Calculated band gap and mean nearest-neighbour distance of crystals that contain strontium

Below are the band gap and mean nearest-neighbour distance of 14 crystals that contain strontium, obtained from PBE calculations in Quantum ESPRESSO.

```json
[
  {"crystal": "K2Ba3Sr3", "structure": "R3m", "band gap (eV)": 0.0, "mean nearest-neighbour distance (Å)": 4.30},
  {"crystal": "SrLa4HgSe8", "structure": "I-4", "band gap (eV)": 0.4, "mean nearest-neighbour distance (Å)": 2.98},
  {"crystal": "Sr2Cd5Pt5", "structure": "P-6m2", "band gap (eV)": 0.0, "mean nearest-neighbour distance (Å)": 2.88},
  {"crystal": "BaSrI2F2", "structure": "Imma", "band gap (eV)": 4.3, "mean nearest-neighbour distance (Å)": 2.88},
  {"crystal": "Sr2H3I", "structure": "P-3m1", "band gap (eV)": 2.1, "mean nearest-neighbour distance (Å)": 2.67},
  {"crystal": "SrCo2As2", "structure": "I4/mmm", "band gap (eV)": 0.0, "mean nearest-neighbour distance (Å)": 2.52},
  {"crystal": "SrCdO2", "structure": "P4/mmm", "band gap (eV)": 0.0, "mean nearest-neighbour distance (Å)": 2.48},
  {"crystal": "Na2Sr6BiSbO12", "structure": "R-3", "band gap (eV)": 2.0, "mean nearest-neighbour distance (Å)": 2.23},
  {"crystal": "SrCaHf2O6", "structure": "I-42m", "band gap (eV)": 4.3, "mean nearest-neighbour distance (Å)": 2.18},
  {"crystal": "BaSrHfTiO6", "structure": "F-43m", "band gap (eV)": 2.5, "mean nearest-neighbour distance (Å)": 2.18},
  {"crystal": "SrZnH4", "structure": "P4/mmm", "band gap (eV)": 0.0, "mean nearest-neighbour distance (Å)": 2.17},
  {"crystal": "BaSrZrTiO6", "structure": "Pmm2", "band gap (eV)": 2.5, "mean nearest-neighbour distance (Å)": 2.12},
  {"crystal": "SrCaFe2O6", "structure": "P4/mmm", "band gap (eV)": 0.0, "mean nearest-neighbour distance (Å)": 2.06},
  {"crystal": "SrTiO3", "structure": "R3m", "band gap (eV)": 2.2, "mean nearest-neighbour distance (Å)": 2.05}
]
```

Among these crystals, the mean nearest-neighbour distance is largest for K2Ba3Sr3 (4.30 Å) and smallest for SrTiO3 (2.05 Å). No consistent trend links the mean nearest-neighbour distance to the band gap here.